# Calculated outward shift of the neighbours, maximum shift of a host atom and gap between filled and empty levels for tellurium vacancies in crystals that contain tellurium

The table lists 16 tellurium vacancies in crystals that contain tellurium. For each, it gives the outward shift of the neighbours, maximum shift of a host atom and gap between filled and empty levels. All values were calculated with PBE+D3(BJ) in VASP.

```
crystal       crystal structure                                                                defect  mean outward shift of neighbours (Å)  max. shift of a host atom (Å)  gap between filled and empty levels (eV)
Te                       P3_221  Te vacancy, +1% biaxial strain in the (0001) plane, cell of 26 atoms                                −0.413                           0.43                                      0.00
Sb2As2Te3Se3                R3m                            Te vacancy (site 1 of 3), cell of 29 atoms                                −0.048                           0.21                                      0.00
MoTeS                     P-3m1                            Te vacancy (site 1 of 2), cell of 35 atoms                                −0.083                           0.10                                      0.00
ScSb3Te6                    R3m                            Te vacancy (site 3 of 6), cell of 29 atoms                                 0.293                           0.32                                      0.00
WTeS                      P-6m2                                          Te vacancy, cell of 23 atoms                                −0.145                           0.19                                      0.00
Sb2Te2S                    P3m1                            Te vacancy (site 2 of 6), cell of 44 atoms                                −0.176                           0.32                                      0.02
BiSbTe2                    P3m1                            Te vacancy (site 1 of 6), cell of 35 atoms                                −0.129                           0.13                                      0.05
Bi2SbTe3                   P3m1                            Te vacancy (site 3 of 6), cell of 35 atoms                                −0.184                           0.30                                      0.06
Sb2Te3                     Pnma                            Te vacancy (site 3 of 3), cell of 39 atoms                                −0.101                           0.25                                      0.11
Sb6Te8Se                     Cm                            Te vacancy (site 5 of 8), cell of 29 atoms                                −0.173                           0.38                                      0.11
BiTe                      P-3m1                            Te vacancy (site 2 of 3), cell of 35 atoms                                −0.263                           0.27                                      0.13
Sb2Te2Se                    R3m                            Te vacancy (3-fold site), cell of 34 atoms                                −0.135                           0.18                                      0.13
BiSb3Te5S                    Cm                            Te vacancy (site 1 of 5), cell of 29 atoms                                −0.236                           0.42                                      0.15
Ga3InTe2S2                 P3m1                            Te vacancy (site 2 of 2), cell of 31 atoms                                −0.299                           0.33                                      0.18
BiSbTe2S                     Cm                            Te vacancy (site 1 of 4), cell of 29 atoms                                −0.248                           0.51                                      0.43
Rb2Te              antifluorite                                          Te vacancy, cell of 23 atoms                                 0.024                           0.02                                      0.56
```

The maximum shift of a host atom tends to go against the outward shift of the neighbours. Crystals whose outward shift of the neighbours is larger mostly have a maximum shift of a host atom that is smaller. Not every pair fits. The Te vacancy in ScSb3Te6 has the larger outward shift of the neighbours, 0.293 Å compared with −0.135 Å for the Te vacancy in Sb2Te2Se. Its maximum shift of a host atom, 0.32 Å, is larger than the 0.18 Å of the Te vacancy in Sb2Te2Se. The top value of the maximum shift of a host atom belongs to the Te vacancy in BiSbTe2S: 0.51 Å. The bottom value belongs to the Te vacancy in Rb2Te: 0.02 Å.